This table collects PBEsol results for the density of states near the Fermi level, Fermi velocity and formation energy of 9 crystals of space group P-3m1. I performed the calculations with GPAW.

| crystal | DOS within 0.2 eV of the Fermi level (states/eV per atom) | mean Fermi velocity (×10⁵ m/s) | formation energy (eV/atom) |
|---|---|---|---|
| SnP | 0.226 | 4.9 | -0.0151 |
| InAgSn2 | 0.394 | 8.9 | 0.0261 |
| HfMoC2 | 0.412 | 3.3 | -0.1248 |
| GaAuTe2 | 0.429 | 7.6 | -0.0866 |
| NbMo2 | 0.537 | 7.6 | -0.0911 |
| CrNiAs2 | 0.779 | 3.7 | -0.2164 |
| Ta2Mo | 0.917 | 4.7 | -0.0938 |
| FeNiSe2 | 1.066 | 2.6 | -0.1921 |
| MnCo2 | 1.525 | 2.9 | 0.0509 |

I find the highest density of states near the Fermi level for MnCo2 and the lowest for SnP, at 1.525 states/eV per atom and 0.226 states/eV per atom respectively. A higher Fermi velocity mostly goes along with a lower density of states near the Fermi level in this set. An exception: NbMo2 has a higher Fermi velocity than HfMoC2 (7.6 ×10⁵ m/s against 3.3 ×10⁵ m/s), yet its density of states near the Fermi level of 0.537 states/eV per atom is higher than the 0.412 states/eV per atom of HfMoC2.